The table below lists the Fermi velocity and shear modulus of 11 crystals with the half-Heusler structure, as calculated with PBEsol in the unnamed code.

| crystal | mean Fermi velocity (×10⁵ m/s) | shear modulus (GPa) |
|---|---|---|
| MnPtSb | 7.7 | 31.62 |
| AlCuAu | 11.6 | 2.75 |
| VNiSi | 1.4 | 80.47 |
| PtRhSi | 9.0 | 84.84 |
| NbRuSi | 3.2 | 54.98 |
| TaNiSi | 3.9 | 79.34 |
| AlCuAg | 11.5 | 9.11 |
| InAuSn | 10.7 | 16.95 |
| AlGaAu | 11.5 | 28.47 |
| PdRuGe | 4.7 | 54.18 |
| MgCuBi | 7.7 | 32.97 |

Of the crystals listed, PtRhSi has the highest shear modulus, at 84.84 GPa, and AlCuAu the lowest shear modulus, at 2.75 GPa. As a rule, though with some exceptions, the crystals with a higher Fermi velocity are those with a lower shear modulus. PtRhSi departs from this trend. Its Fermi velocity is higher than that of NbRuSi (9.0 ×10⁵ m/s against 3.2 ×10⁵ m/s), yet its shear modulus is higher (84.84 GPa against 54.98 GPa). Separating out the 4 crystals that contain silicon gives a mean shear modulus of 74.91 GPa for this group and 25.15 GPa for the others.